Collected below are the lattice parameter a, elastic constant C11, elastic constant C12 and Young's modulus of 10 crystals of space group P-3m1 that contain antimony, obtained from PBEsol calculations carried out with VASP.

\begin{tabular}{lrrrr}
\hline
crystal & a (Å) & C11 (GPa) & C12 (GPa) & Young's modulus (GPa) \\
\hline
BaCaLi2Sb2 & 4.800 & 81.2 & 16 & 69.2 \\
NaLi2LaSb2 & 4.691 & 92.0 & 18 & 78.5 \\
LiSbTe2 & 4.265 & 67.8 & 24 & 53.0 \\
BaCa2Sb2 & 5.145 & 56.0 & 26 & 44.2 \\
SrCa2Sb2 & 5.108 & 59.5 & 27 & 43.4 \\
YbMg2Sb2 & 4.626 & 86.8 & 30 & 72.7 \\
CaMg2SbAs & 4.492 & 90.5 & 33 & 77.1 \\
LiSbS2 & 3.805 & 99.5 & 35 & 64.7 \\
CaPb2Sb2 & 5.280 & 47.2 & 44 & 15.3 \\
CuPtSb2 & 4.195 & 149.1 & 99 & 92.0 \\
\hline
\end{tabular}

Of the crystals listed, CuPtSb2 has the highest Young's modulus, at 92.0 GPa, and CaPb2Sb2 the lowest, at 15.3 GPa. A higher Young's modulus generally goes along with a higher elastic constant C11 in this table. Counter to this trend, the Young's modulus of YbMg2Sb2 (72.7 GPa) is higher than that of LiSbS2 (64.7 GPa), and yet the elastic constant C11 of YbMg2Sb2 (86.8 GPa) is lower than that of LiSbS2 (99.5 GPa). Of the crystals listed, 5 contain calcium. Their mean Young's modulus is 49.8 GPa, against 72.2 GPa for the remainder.